We calculate the elastic constant C44, volume per atom and elastic constant C12 of 6 crystals that contain tin. We use optB86b-vdW and run the calculations in VASP. The table below shows the results. No calculation gives the mean atomic mass. We take it from the formula.

| crystal | structure | mean atomic mass (u) | C44 (GPa) | volume per atom (Å³) | C12 (GPa) |
|---|---|---|---|---|---|
| PtSn2 | fluorite | 144.17 | 20 | 22.971 | 78.00 |
| Ca3SnO | Pm-3m | 50.99 | 54 | 22.033 | 29.70 |
| SnSb | rock salt | 120.23 | 15 | 29.113 | 18.14 |
| BaSnO3 | cubic perovskite | 60.81 | 94 | 14.259 | 80.67 |
| Sr3SnO | Pm-3m | 79.51 | 41 | 26.910 | 23.87 |
| SnBi | rock salt | 163.84 | 11 | 31.496 | 13.76 |

As a rule, a higher elastic constant C12 comes with a smaller volume per atom. The rule is a tendency, not a law. Ca3SnO has an elastic constant C12 of 29.70 GPa and a volume per atom of 22.033 Å³. PtSn2 has a higher elastic constant C12, 78.00 GPa. Its volume per atom, 22.971 Å³, is nonetheless larger. This pair goes against the trend. SnBi shows the lowest elastic constant C12, 13.76 GPa. BaSnO3 shows the highest, 80.67 GPa.